The lattice parameter c and volume per atom in the following table are calculated values. They were obtained with PBEsol in VASP for 11 crystals of the NiAs type.

```
crystal	c (Å)	volume per atom (Å³)
SiC	4.74	8.4
CdRh	4.83	19.5
FeS	5.02	11.7
CuS	5.20	14.2
AgAu	5.42	20.1
AgBi	5.56	24.8
VSe	5.75	16.7
MgPb	6.05	27.5
LiBr	6.34	19.7
MgTe	6.81	25.8
AsTe	7.50	25.0
```

With 27.5 Å³, the volume per atom of MgPb is the largest in this table. The volume per atom of SiC, 8.4 Å³, is the smallest. If you compare the volume per atom and the lattice parameter c column, you will see that a larger volume per atom mostly goes with a larger lattice parameter c. CdRh and CuS go against this tendency. The volume per atom is 19.5 Å³ for CdRh and 14.2 Å³ for CuS, so it is larger for CdRh, but the lattice parameter c of CdRh is smaller: 4.83 Å compared with 5.20 Å. Compare AgBi and AsTe. Their volume per atom is almost equal, at 24.8 Å³ and 25.0 Å³, while the lattice parameter c is 5.56 Å for AgBi and 7.50 Å for AsTe.